Table of lattice parameter a and maximum zone-centre phonon frequency without LO shift for crystals with the rock-salt structure

Calculated lattice parameter a and maximum zone-centre phonon frequency without LO shift of 10 crystals with the rock-salt structure. Method vdW-DF-cx, program SIESTA. Unlike the other columns, mean atomic mass follows directly from the formula.

| crystal | a (Å) | mean atomic mass (u) | max. phonon at Γ, no LO shift (cm⁻¹) |
|---|---|---|---|
| VC | 4.138 | 31 | 568.8 |
| TiC | 4.313 | 30 | 537.9 |
| NbN | 4.400 | 53 | 399.5 |
| TaC | 4.455 | 96 | 557.5 |
| NbC | 4.466 | 52 | 544.8 |
| HfN | 4.520 | 96 | 509.5 |
| HfB | 4.810 | 95 | 468.4 |
| RbH | 6.000 | 43 | 430.1 |
| LaAs | 6.146 | 107 | 125.7 |
| RbBr | 6.898 | 83 | 92.0 |

The largest lattice parameter a belongs to RbBr at 6.898 Å, the smallest lattice parameter a to VC at 4.138 Å. Where lattice parameter a is larger, maximum zone-centre phonon frequency without LO shift is mostly lower. For HfN the lattice parameter a is larger than for NbN (4.520 Å, 4.400 Å), but the maximum zone-centre phonon frequency without LO shift is higher (509.5 cm⁻¹, 399.5 cm⁻¹). Lattice parameter a goes up and down along VC 4.138 Å, NbC 4.466 Å, TaC 4.455 Å, where one element moves down its group. Averaged over the 4 crystals that contain carbon, lattice parameter a is 4.343 Å. The remaining crystals average 5.462 Å.